Calculations with OFR2 in VASP provide the densities of states near the Fermi level of the 7 crystals that contain copper shown in the table below. The structures used here are those obtained from a previous relaxation with r2SCAN. It should be kept in mind that the mean atomic mass is determined by the formula, not by the calculations.

| crystal | structure | mean atomic mass (u) | DOS within 0.2 eV of the Fermi level (states/eV per atom) |
|---|---|---|---|
| Cu3BiO4 | I-42m | 57.95 | 0.58 |
| SrCuO2 | Cmcm | 45.79 | 0.58 |
| VCu3 | Pmmn | 60.40 | 0.53 |
| Ti3Cu4 | I4/mmm | 56.83 | 0.43 |
| Cu7Ag | P-6m2 | 69.09 | 0.35 |
| Cu8Pt | I4/mmm | 78.16 | 0.30 |
| Cu5AgSn2 | Pmm2 | 82.88 | 0.25 |

In general, the mean atomic mass decreases as the density of states near the Fermi level increases, although the correspondence is not strict. One departure concerns Cu3BiO4 and Ti3Cu4. With a density of states near the Fermi level of 0.58 states/eV per atom, Cu3BiO4 exceeds Ti3Cu4 (0.43 states/eV per atom), while its mean atomic mass, at 57.95 u, is higher than that of Ti3Cu4, at 56.83 u.